### Computed ionisation energy, electron affinity and band gap of films that contain oxygen

For 8 films that contain oxygen we calculated the ionisation energy, electron affinity and band gap with SCAN+rVV10 in VASP, and the table collects the results. These calculations use structures that were relaxed with a different method, HSE06.

| crystal | crystal structure | film | ionisation energy (eV) | electron affinity (eV) | band gap (eV) |
|---|---|---|---|---|---|
| TaGaO4(001) | P2/c | 5.0 Å | 7.367 | 4.0 | 3.359 |
| Ca2PtO4(100) | Pbam | 14.3 Å | 4.435 | 3.8 | 0.645 |
| ZnGeO3(001) | Pnma | 10.0 Å | 7.345 | 5.5 | 1.888 |
| CaSnO3(11-20) | R-3 | 11.0 Å | 6.558 | 3.7 | 2.847 |
| Sr2ScBiO6(11-20) | R-3 | 11.6 Å | 6.227 | 4.5 | 1.776 |
| Bi2SeO6(110) | Ccce | 10.7 Å | 6.947 | 3.8 | 3.099 |
| LaBiO4(001) | C2/c | 10.3 Å | 5.990 | 4.8 | 1.217 |
| GeO2(101) | P4_12_12 | 4.1 Å | 8.701 | 4.6 | 4.140 |

Of all the crystals here, GeO2(101) has the highest ionisation energy, at 8.701 eV, and Ca2PtO4(100) has the lowest, at 4.435 eV. Roughly speaking, the crystals that have the higher ionisation energy are also the ones with the larger band gap, though there are exceptions. Not every pair fits. For ZnGeO3(001) the ionisation energy is 7.345 eV and for CaSnO3(11-20) it is 6.558 eV, so ZnGeO3(001) is ahead there. Its band gap, however, is smaller: 1.888 eV for ZnGeO3(001), 2.847 eV for CaSnO3(11-20). TaGaO4(001) and ZnGeO3(001) have nearly the same ionisation energy, 7.367 eV and 7.345 eV, but their band gap differs clearly: 3.359 eV against 1.888 eV.